# Calculated surface energy, electron affinity and ionisation energy for films with (110) faces

Using GPAW 26.7.0 with r2SCAN, we calculated the surface energy, electron affinity and ionisation energy for 20 films with (110) faces. The table shows what came out.

```
crystal        crystal structure    film  surface energy (J/m²)  electron affinity (eV)  ionisation energy (eV)
InN(110)             zinc blende  16.1 Å                   1.53                     4.9                     5.3
HfO2(110)               P4_2/mnm  10.4 Å                   1.39                     4.0                     7.3
SiO2(110)                 rutile  11.9 Å                   1.34                     3.4                     8.3
TaAlO4(110)               I4_1md   4.6 Å                   1.24                     3.9                     8.3
LuPO4(110)              I4_1/amd   4.8 Å                   1.10                     2.8                     7.8
SrSe(110)              rock salt   6.6 Å                   0.87                     2.4                     3.9
Mg2Ge(110)          antifluorite   9.0 Å                   0.86                     3.3                     3.9
AlSb(110)            zinc blende  13.2 Å                   0.66                     4.1                     5.1
GaAs(110)            zinc blende   4.0 Å                   0.57                     3.6                     5.5
MgTe2(110)                  Pa-3   7.4 Å                   0.50                     3.8                     5.0
MgTe(110)              rock salt   8.4 Å                   0.48                     3.7                     5.1
MgSe(110)            zinc blende   4.2 Å                   0.47                     3.0                     6.7
Ba2S3(110)                I4_1md   8.3 Å                   0.46                     2.1                     4.6
ZrSnS4(110)                 Imma   7.7 Å                   0.43                     5.3                     6.4
Cd3SeS2(110)              Cmc2_1   6.3 Å                   0.41                     3.9                     6.2
TiSnS4(110)                 Imma  10.0 Å                   0.33                     5.4                     6.5
H4BrN(110)                 P-43m  11.2 Å                   0.21                     1.5                     5.9
HgCdTe2(110)              Pmc2_1   8.0 Å                   0.17                     4.0                     5.3
SnTe(110)              rock salt   4.5 Å                   0.17                     3.7                     4.8
Cs2PtBr6(110)              Fm-3m  11.3 Å                   0.12                     5.0                     6.6
```

Averaged over the 4 crystals that contain oxygen, the ionisation energy is 7.9 eV. For the rest it is 5.4 eV. We see no clear link between the electron affinity and the ionisation energy among these crystals.